# Table of density and volume per atom for crystals of space group Cm that contain selenium

The data cover 16 crystals of space group Cm that contain selenium. Their density and volume per atom were computed in VASP at the PBE level. The mean atomic mass follows directly from the formula of each crystal.

| crystal | density (g/cm³) | volume per atom (Å³) | mean atomic mass (u) |
|---|---|---|---|
| Be2Se | 3.489 | 15.39 | 32 |
| ZnBe3Se | 4.083 | 13.94 | 34 |
| Be4Se3 | 3.734 | 17.34 | 39 |
| Zn4SeO3 | 5.486 | 14.70 | 49 |
| ZnBe3Se4 | 4.479 | 18.92 | 51 |
| Al3SiSe4 | 4.304 | 20.49 | 53 |
| ZnBe2Se3 | 4.560 | 19.44 | 53 |
| Zn5Se2S3 | 4.479 | 21.54 | 58 |
| Mg3CdSe4 | 3.760 | 27.67 | 63 |
| ZnSe | 5.066 | 23.66 | 72 |
| Cd4Se3S | 5.156 | 28.93 | 90 |
| Sn15Se17 | 5.728 | 28.29 | 98 |
| Te3Se | 6.662 | 28.77 | 115 |
| BiAsSe | 6.550 | 30.67 | 121 |
| In5Bi7Te5Se7 | 6.982 | 31.98 | 134 |
| Bi6Te8Se | 7.226 | 36.06 | 157 |

A higher density tends to go with a higher mean atomic mass. The rule does not hold for every pair. Zn4SeO3 and Mg3CdSe4 form an exception. The density of Zn4SeO3 is 5.486 g/cm³, against 3.760 g/cm³ for Mg3CdSe4. The mean atomic mass of Zn4SeO3 is 49 u, which is lower than the 63 u of Mg3CdSe4. The lower density of Mg3CdSe4 comes from the room its atoms take up. Its volume per atom is 27.67 Å³, against 14.70 Å³ for Zn4SeO3. The heavier atoms of Mg3CdSe4 do not offset this. Density is mass over volume, so this is the entire reason.